# Calculated volume per atom and Poisson's ratio of crystals that contain aluminium

We calculate the volume per atom and Poisson's ratio of 8 crystals that contain aluminium with PET-OMAD-S+D3(BJ) in UPET 0.3.1, and the following table reports the results.

| crystal | structure | volume per atom (Å³) | Poisson's ratio |
|---|---|---|---|
| Sc3AlN4 | Pm-3m | 10.306 | 0.185 |
| Mg5ZnAl4N8 | P1 | 10.534 | 0.257 |
| Al4B4SbAsP6 | Imm2 | 16.288 | 0.285 |
| AlCuSi2N4 | I-4 | 9.649 | 0.292 |
| AlIn2P3 | P3m1 | 23.027 | 0.308 |
| AlGa3In2Sb2As4 | C2 | 25.577 | 0.309 |
| AlIn3As4 | Pmm2 | 25.961 | 0.312 |
| Al2In4B2Sb3As5 | P1 | 23.938 | 0.314 |

- The Poisson's ratio and the volume per atom largely move together: where the Poisson's ratio is higher, the volume per atom is usually larger too.
- Compare AlCuSi2N4 with Mg5ZnAl4N8. The Poisson's ratio of AlCuSi2N4 is higher (0.292 against 0.257), while its volume per atom is smaller (9.649 Å³ against 10.534 Å³).
- Al2In4B2Sb3As5 shows the highest Poisson's ratio in the table (0.314), while Sc3AlN4 shows the lowest (0.185).